Computed work function and density of states near the Fermi level of films with (11-20) faces

All values in this table were calculated with LDA, using CP2K 2026.2. It covers the work function and density of states near the Fermi level of 10 films with (11-20) faces. The crystal structures had been relaxed with r2SCAN beforehand.

| crystal | crystal structure | film | work function (eV) | DOS within 0.2 eV of the Fermi level (states/eV per atom) |
|---|---|---|---|---|
| Si4C(11-20) | R3m | 5.2 Å | 4.85 | 0.167 |
| Ti3Al2Mo(11-20) | P-3m1 | 8.9 Å | 4.72 | 1.040 |
| Al3CuAg(11-20) | P3m1 | 6.3 Å | 4.67 | 0.277 |
| InNi3Bi(11-20) | P-6m2 | 4.3 Å | 4.32 | 0.921 |
| ZrB2(11-20) | P6/mmm | 7.9 Å | 4.27 | 0.440 |
| ScGa3C3(11-20) | P-6m2 | 5.1 Å | 4.13 | 0.230 |
| ZrVC2(11-20) | R-3m | 9.3 Å | 3.74 | 0.489 |
| ZrTiN2(11-20) | P-6m2 | 9.1 Å | 3.74 | 0.492 |
| NaMoO2(11-20) | R-3m | 7.1 Å | 2.91 | 0.295 |
| Ca2N(11-20) | R-3m | 8.9 Å | 2.26 | 0.332 |

The work function and the density of states near the Fermi level appeared unrelated for this set. Ti3Al2Mo(11-20) came out with the highest density of states near the Fermi level, 1.040 states/eV per atom. At the other end, Si4C(11-20) gave 0.167 states/eV per atom. A pair with almost equal work function but distinct density of states near the Fermi level was InNi3Bi(11-20) and ZrB2(11-20): 4.32 eV and 4.27 eV, against 0.921 states/eV per atom and 0.440 states/eV per atom.